# Crystals of space group Pm: lattice parameter b, volume per atom and minimum direct gap

This table holds calculated values of the lattice parameter b, volume per atom and minimum direct gap for 9 crystals of space group Pm. The calculations were done in GPAW 26.7.0 at the PBE+D3(BJ) level.

```
crystal       b (Å)  volume per atom (Å³)  minimum direct gap (eV)
BiSb3Te4Se2  4.2075                 30.08                    0.181
Sb2As2Te5Se  4.1111                 28.24                    0.267
Zr2Se3S3     3.6769                 21.76                    0.500
Ga4Te2SeS    3.9073                 26.60                    0.601
HfTiS6       3.4849                 18.89                    0.651
ZrTiSeS5     3.5184                 19.54                    0.657
Mo4Se7S      3.2590                 19.38                    1.042
W3MoSe3S5    3.1973                 18.26                    1.177
WMoSe4       3.2753                 20.18                    1.245
```

Crystals with a larger volume per atom mostly have a larger lattice parameter b as well, although this is a tendency rather than a strict rule. Not every pair follows this. Although Mo4Se7S has a larger volume per atom than HfTiS6 (19.38 Å³ against 18.89 Å³), its lattice parameter b is smaller (3.2590 Å against 3.4849 Å). The mean volume per atom is 28.31 Å³ among the 3 crystals that contain tellurium and 19.67 Å³ among the rest.